The following values of maximum atomic spin moment and gap between filled and empty levels were obtained from HSE06 calculations in VASP for 10 point defects in crystals that contain chlorine. Prior to the calculations, each crystal structure had been relaxed with PBE.

| crystal | crystal structure | defect | max. spin moment of an atom (μB) | gap between filled and empty levels (eV) |
|---|---|---|---|---|
| K4I3Cl | Pm-3m | Cl vacancy, cell of 31 atoms | 0.00 | 0.1 |
| Na3ICl2 | P-3m1 | Cl vacancy, cell of 23 atoms | 0.01 | 0.4 |
| Cs2SnCl6 | Fm-3m | In-doped, cell of 36 atoms | 0.11 | 0.3 |
| Li5PCl2 | P2/m | Li vacancy (site 3 of 5), cell of 31 atoms | 0.12 | 0.0 |
| K2NaCl3 | P-3m1 | Na vacancy, −1.2% biaxial strain in the (0001) plane, cell of 23 atoms | 0.12 | 0.0 |
| Na6CdCl8 | Fm-3m | Na interstitial, cell of 31 atoms | 0.37 | 0.7 |
| K2PtCl4 | P4/mmm | Se-doped, cell of 28 atoms | 0.41 | 1.5 |
| ScCl3 | – | Te-doped, sheet, cell of 32 atoms | 0.51 | 2.0 |
| Li4Br3Cl | I-4 | far pair of S dopants, cell of 32 atoms | 0.51 | 1.4 |
| Cs2CrAgCl6 | P-3m1 | Cl vacancy, cell of 29 atoms | 3.68 | 2.4 |

Crystals with a larger gap between filled and empty levels tend to have a larger maximum atomic spin moment as well. The tendency does not hold for every pair. For the Cl vacancy in Na3ICl2, the gap between filled and empty levels is larger than for the Li vacancy in Li5PCl2 (0.4 eV and 0.0 eV), but the maximum atomic spin moment is smaller (0.01 μB and 0.12 μB).